# Computed values of Debye temperature, band gap and density for crystals that contain zinc

Listed below are 8 crystals that contain zinc with their Debye temperature, band gap and density, as computed with PBE in VASP 6.6.1.

| crystal | elastic Debye temperature (K) | band gap (eV) | density (g/cm³) |
|---|---|---|---|
| ZnCd3Se3S (R3m) | 206.97 | 0.7 | 5.1 |
| BaZnSbF (P4/nmm) | 172.88 | 0.0 | 5.8 |
| Zn3HgTe4 (P3m1) | 184.83 | 0.3 | 6.0 |
| LaZnSbO (P4/nmm) | 202.69 | 0.0 | 6.5 |
| KZnF3 (cubic perovskite) | 403.83 | 3.6 | 3.8 |
| Mg3ZnSe4 (P-43m) | 252.57 | 2.1 | 3.6 |
| Ca2ZnCdS4 (P4/mmm) | 367.65 | 0.0 | 3.8 |
| ZnGeAs2 (P-4m2) | 296.19 | 0.0 | 5.1 |

The highest and lowest values of the Debye temperature are those of KZnF3 (403.83 K) and BaZnSbF (172.88 K). Where the density is higher, the Debye temperature is mostly lower. LaZnSbO departs from this tendency: its density is higher than that of BaZnSbF (6.5 g/cm³ against 5.8 g/cm³), yet its Debye temperature is higher (202.69 K against 172.88 K).